Crystals that contain nitrogen and their calculated formation energy and mean nearest-neighbour distance

We list 14 crystals that contain nitrogen in the table below. Each row shows the formation energy and mean nearest-neighbour distance of one crystal. These values were computed with PET-OMat-S in UPET 0.3.1.

```
crystal     structure  formation energy (eV/atom)  mean nearest-neighbour distance (Å)
Sc5Al2N7         R-3m                       -1.71                               2.1900
In3P2N           Imm2                       -0.07                               2.3282
In3BN4             Pm                        0.06                               1.8731
HfNb2N3        I4/mmm                       -1.27                               2.1903
TiTaN2            P-6                       -1.35                               2.0618
MgCN2            R-3m                       -0.71                               1.4800
HfCrN2           Imm2                       -1.00                               2.1267
NbV2N3          P-62m                       -1.02                               1.9751
Ga2PN             R3m                       -0.21                               2.0890
Nb5N6        P6_3/mcm                       -1.05                               2.1744
NaGeN          P6_3mc                       -0.18                               2.1779
VMoN2        P6_3/mmc                       -0.86                               2.1224
ZrHfN2           P4mm                       -1.81                               2.2548
Sc2GaIn2N5        R3m                       -0.66                               2.2520
```

No crystal in the table has a formation energy above that of In3BN4, which is 0.06 eV/atom. None has a formation energy below that of ZrHfN2, which is -1.81 eV/atom. Sorting these crystals by mean nearest-neighbour distance gives no clear pattern in the formation energy. In mean nearest-neighbour distance, ZrHfN2 and Sc2GaIn2N5 hardly differ (2.2548 Å and 2.2520 Å). In formation energy they differ clearly (-1.81 eV/atom and -0.66 eV/atom). The 3 crystals that contain indium have a mean formation energy of -0.22 eV/atom. The remaining crystals have a mean of -1.02 eV/atom.